For 7 crystals that contain selenium, the density, volume per atom and formation energy were calculated with rMS-RPBEl. The calculations were performed with VASP, and the results are collected in the table. Unlike the other columns, the mean atomic mass is not obtained from the calculations but from the formula of each crystal.

<table>
<tr><th>crystal</th><th>structure</th><th>density (g/cm³)</th><th>volume per atom (Å³)</th><th>mean atomic mass (u)</th><th>formation energy (eV/atom)</th></tr>
<tr><td>Al2Ag2Se3S</td><td>C2</td><td>4.6</td><td>24.2</td><td>67.3</td><td>−0.600</td></tr>
<tr><td>Mg2GeSnSe6</td><td>R3</td><td>4.9</td><td>24.2</td><td>71.4</td><td>−0.521</td></tr>
<tr><td>Mg2TiGeSe6</td><td>R3</td><td>4.6</td><td>23.1</td><td>64.3</td><td>−0.752</td></tr>
<tr><td>MgGeSe3</td><td>R-3</td><td>4.8</td><td>23.1</td><td>66.8</td><td>−0.450</td></tr>
<tr><td>MgSiSe3</td><td>R-3</td><td>4.4</td><td>21.6</td><td>57.9</td><td>−0.560</td></tr>
<tr><td>PdSe2</td><td>Pa-3</td><td>7.3</td><td>20.0</td><td>88.1</td><td>−0.147</td></tr>
<tr><td>PdPtSe4</td><td>P2_1/c</td><td>8.7</td><td>19.6</td><td>102.9</td><td>−0.102</td></tr>
</table>

Among the crystals in the table, 3 contain germanium. Their mean volume per atom is 23.5 Å³, while that of the others is 21.4 Å³. The volumes per atom and formation energies in the table are broadly anticorrelated: crystals with a larger volume per atom mostly show a lower formation energy. An exception to this trend is Mg2GeSnSe6: its volume per atom is larger than that of Mg2TiGeSe6 (24.2 Å³ vs 23.1 Å³), yet its formation energy is higher (−0.521 eV/atom vs −0.752 eV/atom).